Mean nearest-neighbour distance and formation energy for crystals of space group P-6m2

This table lists mean nearest-neighbour distance and formation energy for 9 crystals of space group P-6m2. All values were calculated with MACE-MPA-0 in MACE.

| crystal | mean nearest-neighbour distance (Å) | formation energy (eV/atom) |
|---|---|---|
| Ag3BrCl2 | 2.8360 | -0.48 |
| In3Pd8Sn | 2.7130 | -0.50 |
| TaVCo6 | 2.4841 | -0.16 |
| HfTiN2 | 2.2097 | -1.73 |
| MnMoCS | 2.1991 | -0.17 |
| In2AgAuO4 | 2.1288 | -1.15 |
| GaCuO2 | 2.0547 | -1.05 |
| Na2NbCuO4 | 2.0454 | -1.71 |
| ScAlCu2O4 | 1.9020 | -2.29 |

The formation energies mostly follow the mean nearest-neighbour distances. A crystal with a larger mean nearest-neighbour distance usually has a higher formation energy. HfTiN2 and GaCuO2 are one exception to this. The mean nearest-neighbour distance of HfTiN2 is larger (2.2097 Å against 2.0547 Å). Its formation energy is lower (-1.73 eV/atom against -1.05 eV/atom). Ag3BrCl2 and TaVCo6 are a further exception. Ag3BrCl2 has the larger mean nearest-neighbour distance, at 2.8360 Å against 2.4841 Å. Its formation energy is still lower, at -0.48 eV/atom against -0.16 eV/atom. Compare HfTiN2 with MnMoCS. Their mean nearest-neighbour distances nearly match, at 2.2097 Å and 2.1991 Å. Their formation energies do not, at -1.73 eV/atom and -0.17 eV/atom. The mean nearest-neighbour distance ranges from 1.9020 Å for ScAlCu2O4 to 2.8360 Å for Ag3BrCl2.

Whether all of these crystals can be made is not shown by these calculations. Some have never been made.